## Computed electron affinity and minimum direct gap across films that contain aluminium

For each of 18 films that contain aluminium, the electron affinity and minimum direct gap were calculated with HSE06@PBE, using GPAW, and are entered in the table. All crystal structures had first been relaxed with PBE.

```
crystal          crystal structure                    film  electron affinity (eV)  minimum direct gap (eV)
Al2InAs3(11-20)               P3m1                   8.3 Å                    3.77                    2.003
Al5As4P(100)                  Imm2                   4.0 Å                    3.43                    2.763
Al4As3F3(010)                   Cm                   4.0 Å                    3.25                    3.279
GaAl3N4(11-20)                P3m1                   6.3 Å                    3.04                    3.679
AlGa2SbAs2(010)                 Cm                   4.2 Å                    3.42                    2.219
GaAlAs2(11-20)                P3m1                   6.1 Å                    4.22                    1.633
AlAs(110)              zinc blende                  18.2 Å                    4.11                    2.239
Al2AsP(11-20)                 P3m1                   6.0 Å                    4.20                    2.147
Al2InP3(11-20)                P3m1                   8.0 Å                    3.89                    2.345
AlGaO3(0001)                     –  9 Å, Ga at the surface                    2.65                    5.237
AlGa2Sb2As(100)               Imm2                   6.4 Å                    4.42                    0.904
LiAlO2(11-20)                 R-3m                   8.5 Å                    2.04                    5.176
KAlMo2O8(10-10)              P-3m1                   4.9 Å                    5.45                    2.148
GaAlSb2(11-20)                 R3m                   4.4 Å                    3.57                    1.921
AlGa2P3(010)                  Imm2                  11.7 Å                    4.08                    2.472
Al4GaP5(100)                   I-4                  13.1 Å                    4.48                    1.692
Al3As2P(010)                  Imm2                  18.0 Å                    4.17                    2.216
AlBN2(010)                      Cm                   8.2 Å                    2.39                    3.295
```

Of all entries, AlGaO3(0001) shows the largest minimum direct gap (5.237 eV) and AlGa2Sb2As(100) the smallest (0.904 eV). In crystals whose minimum direct gap is larger, the electron affinity is mostly smaller. Against the trend, AlAs(110) has an electron affinity of 4.11 eV, larger than the 3.57 eV of GaAlSb2(11-20), even though its minimum direct gap of 2.239 eV is larger than the 1.921 eV of GaAlSb2(11-20).